**Computed distance to the site's neighbours, maximum gap near the Fermi level, change in volume per atom and substitution energy for silicon-doped crystals**

Below are 11 silicon-doped crystals with their distance to the site's neighbours, maximum gap near the Fermi level, change in volume per atom and substitution energy, each calculated with r2SCAN using the unnamed plane-wave code.

```json
[
  {"crystal": "Li2GeO3", "crystal structure": "Cmc2_1", "defect": "Si-doped, cell of 36 atoms", "mean distance to neighbours (Å)": 1.647, "max. gap near the Fermi level (eV)": 4.6, "change in volume (%)": -1.27, "substitution energy (eV)": -3.57},
  {"crystal": "CuIrGeS4", "crystal structure": "Imma", "defect": "Si-doped, cell of 28 atoms", "mean distance to neighbours (Å)": 2.339, "max. gap near the Fermi level (eV)": 0.9, "change in volume (%)": -1.13, "substitution energy (eV)": -0.86},
  {"crystal": "MgGa2GeN4", "crystal structure": "I-4", "defect": "Si-doped, cell of 40 atoms", "mean distance to neighbours (Å)": 1.774, "max. gap near the Fermi level (eV)": 2.5, "change in volume (%)": -0.02, "substitution energy (eV)": 0.11},
  {"crystal": "AlGa2N3", "crystal structure": "R3", "defect": "Si-doped, cell of 48 atoms", "mean distance to neighbours (Å)": 1.788, "max. gap near the Fermi level (eV)": 3.1, "change in volume (%)": 0.10, "substitution energy (eV)": 1.01},
  {"crystal": "Li2PNO2", "crystal structure": "Cmc2_1", "defect": "Si-doped, cell of 36 atoms", "mean distance to neighbours (Å)": 1.674, "max. gap near the Fermi level (eV)": 5.6, "change in volume (%)": 1.61, "substitution energy (eV)": 1.22},
  {"crystal": "AlInB2P4", "crystal structure": "Amm2", "defect": "Si-doped, cell of 32 atoms", "mean distance to neighbours (Å)": 2.276, "max. gap near the Fermi level (eV)": 0.4, "change in volume (%)": -0.79, "substitution energy (eV)": 1.58},
  {"crystal": "AlGa3P4", "crystal structure": "P-43m", "defect": "Si-doped, cell of 32 atoms", "mean distance to neighbours (Å)": 2.283, "max. gap near the Fermi level (eV)": 1.8, "change in volume (%)": -0.85, "substitution energy (eV)": 1.73},
  {"crystal": "BP", "crystal structure": "I-4m2", "defect": "Si-doped, +1.5% biaxial strain in the (001) plane, cell of 32 atoms", "mean distance to neighbours (Å)": 2.186, "max. gap near the Fermi level (eV)": 1.2, "change in volume (%)": 1.04, "substitution energy (eV)": 2.23},
  {"crystal": "AlAs", "crystal structure": "wurtzite", "defect": "Si-doped, cell of 48 atoms", "mean distance to neighbours (Å)": 2.424, "max. gap near the Fermi level (eV)": 2.0, "change in volume (%)": 0.15, "substitution energy (eV)": 2.55},
  {"crystal": "ZnS", "crystal structure": "R3m", "defect": "Si-doped, cell of 30 atoms", "mean distance to neighbours (Å)": 2.476, "max. gap near the Fermi level (eV)": 1.5, "change in volume (%)": 0.74, "substitution energy (eV)": 3.36},
  {"crystal": "ZrO2", "crystal structure": "P2_1/c", "defect": "Si-doped, cell of 24 atoms", "mean distance to neighbours (Å)": 2.288, "max. gap near the Fermi level (eV)": 2.0, "change in volume (%)": 2.97, "substitution energy (eV)": 9.70}
]
```

- The table places Si-doped ZrO2 at the top in substitution energy with 9.70 eV and Si-doped Li2GeO3 at the bottom with -3.57 eV.
- A larger change in volume per atom generally goes along with a higher substitution energy in this table, although the trend is not strict.
- Compared with Si-doped AlGa3P4, Si-doped AlGa2N3 has a larger change in volume per atom (0.10 % against -0.85 %) and still a substitution energy that is lower (1.01 eV against 1.73 eV).
- The 3 crystals that contain germanium have a mean substitution energy of -1.44 eV, the others a mean of 2.92 eV.

The defects are neutral, and their energies refer to atoms exchanged with the pure elements.